**Results for crystals of space group P-6m2: basal-plane Drude plasma energy, Fermi velocity and volume per atom**

Listed below are 15 crystals of space group P-6m2 together with their basal-plane Drude plasma energy, Fermi velocity and volume per atom, as obtained from calculations with r2SCAN in the unnamed plane-wave code.

\begin{tabular}{lrrr}
\hline
crystal & basal-plane Drude plasma energy (eV) & mean Fermi velocity (×10⁵ m/s) & volume per atom (Å³) \\
\hline
TaVN2 & 2.6 & 3.03 & 9.7 \\
InCuPd2 & 5.7 & 6.97 & 16.0 \\
NbRuN2 & 3.9 & 2.49 & 10.5 \\
NiCu3 & 6.9 & 5.75 & 11.1 \\
TiTaRu2 & 5.9 & 3.69 & 15.3 \\
CuRu3 & 7.3 & 5.22 & 13.2 \\
VWN2 & 5.3 & 4.38 & 9.4 \\
Ti2CN & 3.2 & 4.61 & 11.5 \\
InCuAg2 & 7.3 & 11.07 & 17.5 \\
Mo2SiC & 3.5 & 4.51 & 12.5 \\
Pd3Pt & 6.9 & 2.63 & 15.1 \\
Cu2AgSb & 7.4 & 8.57 & 17.8 \\
TiWN2 & 1.8 & 2.60 & 9.9 \\
V2CN & 3.8 & 4.20 & 10.2 \\
TiAl2Cu & 5.1 & 4.19 & 14.8 \\
\hline
\end{tabular}

The basal-plane Drude plasma energy and the volume per atom show a broad tendency to go together. Crystals with a higher basal-plane Drude plasma energy mostly also have a larger volume per atom. The trend does not hold for all pairs. The basal-plane Drude plasma energy of VWN2 is higher than that of Ti2CN (5.3 eV against 3.2 eV), but its volume per atom is smaller (9.4 Å³ against 11.5 Å³). For the rest of the table the mean basal-plane Drude plasma energy is 6.2 eV, whereas for the 6 crystals that contain nitrogen it is 3.4 eV.